Values of maximum atomic spin moment and density of states near the Fermi level in point defects in crystals that contain antimony

The table lists the maximum atomic spin moment and density of states near the Fermi level of 9 point defects in crystals that contain antimony, calculated with PBEsol in the unnamed code.

| crystal | crystal structure | defect | max. spin moment of an atom (μB) | DOS within 0.4 eV of the Fermi level (states/eV per atom) |
|---|---|---|---|---|
| NiSbSe | P2_13 | Cr-doped, cell of 24 atoms | 2.37 | 0.457 |
| MnCoSb6 | C2/m | Sb vacancy (site 1 of 4), cell of 31 atoms | 3.22 | 0.521 |
| MnSb | NiAs type | Ni-doped, cell of 32 atoms | 2.82 | 0.815 |
| In2Ni9Sb | P4/mmm | In vacancy, cell of 47 atoms | 0.40 | 1.098 |
| MnCuSb | I-4m2 | Cd-doped, cell of 24 atoms | 3.76 | 0.419 |
| MnRu2Sb | Heusler | Co-doped, cell of 32 atoms | 3.48 | 0.650 |
| MnNi2Sb | Heusler | Ge-doped, cell of 32 atoms | 3.46 | 0.586 |
| NaFe4Sb12 | Im-3 | 12.5% Ni | 0.76 | 0.655 |
| Mn2NiAuSb2 | R3m | Au-on-Ni antisite, cell of 24 atoms | 3.97 | 0.370 |

The density of states near the Fermi level ranges from 0.370 states/eV per atom for the Au-on-Ni antisite in Mn2NiAuSb2 to 1.098 states/eV per atom for the In vacancy in In2Ni9Sb. On the whole, the maximum atomic spin moment falls as the density of states near the Fermi level rises, though the trend admits exceptions.

One departure from the trend concerns Co-doped MnRu2Sb and Cr-doped NiSbSe. The density of states near the Fermi level is 0.650 states/eV per atom for Co-doped MnRu2Sb and 0.457 states/eV per atom for Cr-doped NiSbSe, while the maximum atomic spin moment is 3.48 μB and 2.37 μB respectively, so the maximum atomic spin moment of Co-doped MnRu2Sb is larger. The density of states near the Fermi level hardly distinguishes Co-doped MnRu2Sb from NaFe4Sb12 with 12.5% Ni, at 0.650 states/eV per atom and 0.655 states/eV per atom, whereas the maximum atomic spin moment differs clearly: 3.48 μB against 0.76 μB.